Results for crystals of space group P3m1 that contain nitrogen: lattice parameter a and density of states near the Fermi level

Below are 9 crystals of space group P3m1 that contain nitrogen with their lattice parameter a and density of states near the Fermi level. All values come from PBEsol calculations run in Quantum ESPRESSO.

```
crystal,a (Å),DOS within 0.2 eV of the Fermi level (states/eV per atom)
ZrTiVN3,3.0379,0.49
HfMo2CN2,3.0711,0.47
Ta2NbCN2,2.9585,0.40
HfWN2,3.1357,0.25
AlInSbN,3.8766,0.23
Nb4MoCN4,2.9342,0.23
AlIn2AsN2,3.2168,0.22
AlGa3SbN3,3.1566,0.15
B4PN3,2.6897,0.08
```

Across the table the density of states near the Fermi level ranges from 0.08 states/eV per atom for B4PN3 to 0.49 states/eV per atom for ZrTiVN3. Knowing the density of states near the Fermi level of a crystal in this table says little about its lattice parameter a. The 3 crystals that contain carbon have a mean density of states near the Fermi level of 0.37 states/eV per atom, the others one of 0.24 states/eV per atom.